For 6 crystals of space group P4mm, the band gaps were calculated with LDA in GPAW. The results are given in the following table. Structural relaxation was carried out in advance with r2SCAN, not with the method used for the values reported here. Unlike the other columns, the mean atomic mass derives from the chemical formula alone.

| crystal | band gap (eV) | mean atomic mass (u) |
|---|---|---|
| MgTiO3 | 2.8 | 24.03 |
| MgZrO3 | 2.3 | 32.71 |
| MgHfO3 | 2.0 | 50.16 |
| Al7NiPt2Ru4 | 0.0 | 74.43 |
| WMoSi2Ge2 | 0.0 | 80.20 |
| Nb2Cr2CN | 0.0 | 52.64 |

A monotonic decrease in band gap is seen down the group in the series MgTiO3 2.8 eV, MgZrO3 2.3 eV, MgHfO3 2.0 eV. The mean atomic mass tends to decrease as the band gap increases. Crystals whose band gap is larger mostly show a lower mean atomic mass. Averaged over the 3 crystals that contain oxygen, the band gap is 2.4 eV. For the others, the average is 0.0 eV.